# Shear modulus, longitudinal speed of sound, net spin moment per atom and transverse speed of sound of crystals of three elements

Here are 12 crystals of three elements, and for each one we've got the shear modulus, longitudinal speed of sound, net spin moment per atom and transverse speed of sound, computed with PBEsol using the unnamed plane-wave code.

| crystal | shear modulus (GPa) | longitudinal speed of sound (km/s) | net moment per atom (μB) | transverse speed of sound (km/s) |
|---|---|---|---|---|
| Ca3VS4 (Pm-3m) | 46 | 6.513 | 0.0 | 3.89 |
| Mg2NiO3 (Immm) | 112 | 8.314 | 0.0 | 4.88 |
| Al4Co3Ni (Im-3m) | 86 | 6.943 | 0.1 | 3.72 |
| TiAlCu2 (P4/mmm) | 66 | 5.994 | 0.2 | 3.24 |
| Cr2Pd3Pt5 (Pm) | 88 | 4.308 | 0.4 | 2.34 |
| Mn2Sb2O7 (Fd-3m) | 87 | 7.024 | 0.5 | 3.72 |
| CsCrS2 (R-3m) | 36 | 4.783 | 0.8 | 2.77 |
| InFeCo2 (Heusler) | 70 | 5.445 | 1.3 | 2.72 |
| GaFe6Ge2 (P-62m) | 41 | 5.113 | 1.4 | 2.18 |
| GdGaO3 (R3c) | 72 | 5.445 | 1.4 | 2.97 |
| Fe2CoPb (F-43m) | 48 | 4.414 | 1.4 | 2.03 |
| Gd3GaO6 (Cm) | 26 | 3.500 | 2.1 | 1.91 |

Transverse speed of sound and net spin moment per atom mostly pull in opposite directions in this table. It doesn't hold for GdGaO3 compared with Cr2Pd3Pt5. Its transverse speed of sound is higher (2.97 km/s against 2.34 km/s), yet its net spin moment per atom, at 1.4 μB, is larger than that of Cr2Pd3Pt5, at 0.4 μB.